## Films with (110) faces that contain silicon: surface energy and mean nearest-neighbour distance

The table below lists the surface energy and mean nearest-neighbour distance of 15 films with (110) faces that contain silicon, calculated with PET-OMat-S in UPET.

<table>
<tr><th>crystal</th><th>crystal structure</th><th>film</th><th>surface energy (J/m²)</th><th>mean nearest-neighbour distance (Å)</th></tr>
<tr><td>TiFe2Si(110)</td><td>Heusler</td><td>8.0 Å</td><td>2.59</td><td>2.42</td></tr>
<tr><td>VCoSi(110)</td><td>half-Heusler</td><td>9.6 Å</td><td>2.51</td><td>2.29</td></tr>
<tr><td>WMoSi4(110)</td><td>Cmme</td><td>3.9 Å</td><td>2.43</td><td>2.39</td></tr>
<tr><td>TiWSi4(110)</td><td>F222</td><td>6.1 Å</td><td>2.36</td><td>2.45</td></tr>
<tr><td>SiSnC2(110)</td><td>I-42d</td><td>10.1 Å</td><td>2.23</td><td>1.93</td></tr>
<tr><td>FeRu2Si(110)</td><td>Heusler</td><td>4.2 Å</td><td>2.21</td><td>2.47</td></tr>
<tr><td>VNiSi(110)</td><td>half-Heusler</td><td>5.7 Å</td><td>2.08</td><td>2.32</td></tr>
<tr><td>ZrTaSi4(110)</td><td>F222</td><td>8.5 Å</td><td>2.07</td><td>2.54</td></tr>
<tr><td>CoSi2(110)</td><td>fluorite</td><td>9.5 Å</td><td>1.64</td><td>2.30</td></tr>
<tr><td>NiPtSi(110)</td><td>half-Heusler</td><td>7.8 Å</td><td>1.48</td><td>2.36</td></tr>
<tr><td>HfCo2Si(110)</td><td>P4/mmm</td><td>5.9 Å</td><td>1.42</td><td>2.44</td></tr>
<tr><td>Si(110)</td><td>I4_1/amd</td><td>6.8 Å</td><td>1.08</td><td>2.44</td></tr>
<tr><td>CoNiSiGe(110)</td><td>P4mm</td><td>4.4 Å</td><td>0.94</td><td>2.33</td></tr>
<tr><td>In2Si2O7(110)</td><td>C2/m</td><td>15.6 Å</td><td>0.80</td><td>1.73</td></tr>
<tr><td>SiSe2(110)</td><td>I-42d</td><td>10.0 Å</td><td>0.44</td><td>2.25</td></tr>
</table>

For the crystals listed, the mean nearest-neighbour distance and the surface energy appear to be unrelated in any clear way. With mean nearest-neighbour distances of 2.39 Å and 2.36 Å, WMoSi4(110) and NiPtSi(110) are almost alike in this respect, yet their surface energies of 2.43 J/m² and 1.48 J/m² are clearly apart. TiFe2Si(110) shows the highest surface energy in the table (2.59 J/m²), while the lowest belongs to SiSe2(110) (0.44 J/m²).